Crystals that contain magnesium: shear modulus, minimum optical phonon frequency and bulk modulus

This table covers 10 crystals that contain magnesium. Listed are shear modulus, minimum optical phonon frequency and bulk modulus, calculated at the SevenNet-0+D3(BJ) level with SevenNet. The mean atomic mass column is derived from the formula and was not calculated.

\begin{tabular}{lrrrrr}
\hline
crystal & structure & shear modulus (GPa) & min. optical phonon at Γ (cm⁻¹) & bulk modulus (GPa) & mean atomic mass (u) \\
\hline
Mg2SiSnO6 & R3 & 83.8 & 190 & 165 & 29 \\
MgZnSi2O6 & R3 & 94.0 & 155 & 172 & 24 \\
MgZnCo4O8 & F-43m & 54.1 & 147 & 279 & 32 \\
MgSc4ZnO8 & F-43m & 61.7 & 116 & 146 & 28 \\
MgZnIn4O8 & F-43m & 48.4 & 69 & 138 & 48 \\
Mg3Zn4CdO8 & Pm & 37.3 & 64 & 126 & 36 \\
MgZnSe2 & Pmn2\_1 & 18.6 & 55 & 55 & 62 \\
Mg2Br3Cl & P2/m & 9.3 & 44 & 17 & 54 \\
Mg2GaAgSe4 & I-42m & 13.9 & 38 & 51 & 68 \\
MgCd2HgTe4 & Pm & 8.3 & 21 & 38 & 120 \\
\hline
\end{tabular}

In most pairs of crystals, the one with the higher shear modulus also has the higher minimum optical phonon frequency. An exception: MgZnSi2O6 has a shear modulus of 94.0 GPa against 83.8 GPa for Mg2SiSnO6, so the higher value, but a minimum optical phonon frequency of 155 cm⁻¹ against 190 cm⁻¹, which is lower. Shear modulus is highest for MgZnSi2O6 (94.0 GPa) and lowest for MgCd2HgTe4 (8.3 GPa).